The table below lists the density, mean nearest-neighbour distance and lattice parameter c of 7 crystals of space group P-4m2 that contain bismuth, calculated with PBE in CP2K 2026.2.

| crystal | density (g/cm³) | mean nearest-neighbour distance (Å) | c (Å) |
|---|---|---|---|
| TaBiO4 | 9.85 | 2.15 | 5.8956 |
| BiSbO4 | 7.99 | 2.24 | 5.7731 |
| NbBiO4 | 7.83 | 2.15 | 5.8861 |
| AlGaBi2 | 6.37 | 2.79 | 6.4127 |
| InBiSb2 | 5.67 | 2.96 | 7.0032 |
| AlBiSb2 | 5.37 | 2.81 | 7.0313 |
| Al2BiSb | 4.99 | 2.74 | 6.3383 |

TaBiO4 shows the highest density, 9.85 g/cm³, whereas Al2BiSb shows the lowest, 4.99 g/cm³. In most cases, a crystal with a larger mean nearest-neighbour distance has a lower density. Comparing InBiSb2 with Al2BiSb gives a counterexample. The mean nearest-neighbour distance is larger for InBiSb2 (2.96 Å against 2.74 Å), while the density is higher (5.67 g/cm³ against 4.99 g/cm³). Averaged over the 3 crystals that contain oxygen, the density is 8.56 g/cm³. For the others the average is 5.60 g/cm³.